Listed below are the distance to the site's neighbours and change in volume per atom of 19 fluorine-doped crystals, as calculated with SevenNet-l3i5 in SevenNet 0.13.0.

\begin{tabular}{lrrrr}
\hline
crystal & crystal structure & defect & mean distance to neighbours (Å) & change in volume (\%) \\
\hline
ZnCdO2 & P3m1 & F-doped, cell of 36 atoms & 2.3697 & 1.505 \\
Mg3CdO4 & P4/mmm & F-doped, −1\% biaxial strain in the (001) plane, cell of 32 atoms & 2.3277 & 2.344 \\
Zn4SO3 & P-43m & F-doped, cell of 32 atoms & 2.3133 & 1.692 \\
Mg2ZnCdO4 & P3m1 & F-doped, cell of 32 atoms & 2.2970 & 1.631 \\
ZnCuO2 & P3m1 & F-doped, cell of 36 atoms & 2.2626 & 1.608 \\
InGaZnO4 & R3m & F-doped, cell of 28 atoms & 2.2169 & 1.734 \\
MgZnO2 & P-6m2 & F-doped, cell of 32 atoms & 2.2071 & 1.255 \\
LiGaO2 & R-3m & F-doped, cell of 28 atoms & 2.2070 & 3.164 \\
BaSrTi2O6 & P4mm & F-doped, cell of 30 atoms & 2.1943 & -0.192 \\
Sr2TaGaO6 & I4/m & F-doped, cell of 30 atoms & 2.1942 & 1.237 \\
PtIrO4 & Cmmm & F-doped, cell of 24 atoms & 2.1094 & 0.667 \\
MgAl2O4 & R3m & F-doped, cell of 28 atoms & 2.1002 & 3.216 \\
IrO2 & P4\_2/mnm & F-doped, cell of 24 atoms & 2.0979 & 0.850 \\
WMoO6 & P4/nmm & F-doped, cell of 32 atoms & 2.0724 & 0.256 \\
MnAlO3 & P-1 & F-doped, cell of 30 atoms & 2.0154 & 1.409 \\
Re3MoO12 & P4/mmm & F-doped, cell of 32 atoms & 2.0040 & 0.730 \\
Li3AsO4 & Pmn2\_1 & F-doped, cell of 32 atoms & 1.8910 & 1.588 \\
C & diamond & F-doped, cell of 32 atoms & 1.8135 & 1.350 \\
Mg2SiO4 & P-3m1 & F-doped, cell of 42 atoms & 1.7650 & 3.257 \\
\hline
\end{tabular}

In this table, change in volume per atom and distance to the site's neighbours show no clear relation.